This entry collects density of states near the Fermi level and Fermi velocity of 17 crystals of the NiAs type, each obtained with PBE in GPAW. Before these calculations, all structures had been relaxed with PBEsol.

| crystal | DOS within 0.2 eV of the Fermi level (states/eV per atom) | mean Fermi velocity (×10⁵ m/s) |
|---|---|---|
| VSe | 0.84 | 2.358 |
| CoCu | 0.98 | 3.224 |
| CrN | 0.71 | 3.644 |
| MoS | 0.94 | 4.319 |
| NbN | 0.20 | 4.698 |
| CoAs | 0.61 | 4.812 |
| RhTe | 0.61 | 5.103 |
| ZnTe | 0.27 | 5.603 |
| NiAs | 0.55 | 5.819 |
| NiBi | 0.63 | 6.260 |
| RhBi | 0.60 | 6.399 |
| PtTe | 0.55 | 6.627 |
| NiSb | 0.51 | 6.649 |
| NiSi | 0.42 | 7.262 |
| PtSb | 0.45 | 7.986 |
| AgPt | 0.39 | 8.587 |
| CuBi | 0.40 | 8.901 |

In general, the Fermi velocity is lower where the density of states near the Fermi level is higher. The tendency does not hold for PtTe and NbN. With a higher density of states near the Fermi level (0.55 states/eV per atom against 0.20 states/eV per atom), PtTe still has a higher Fermi velocity (6.627 ×10⁵ m/s against 4.698 ×10⁵ m/s).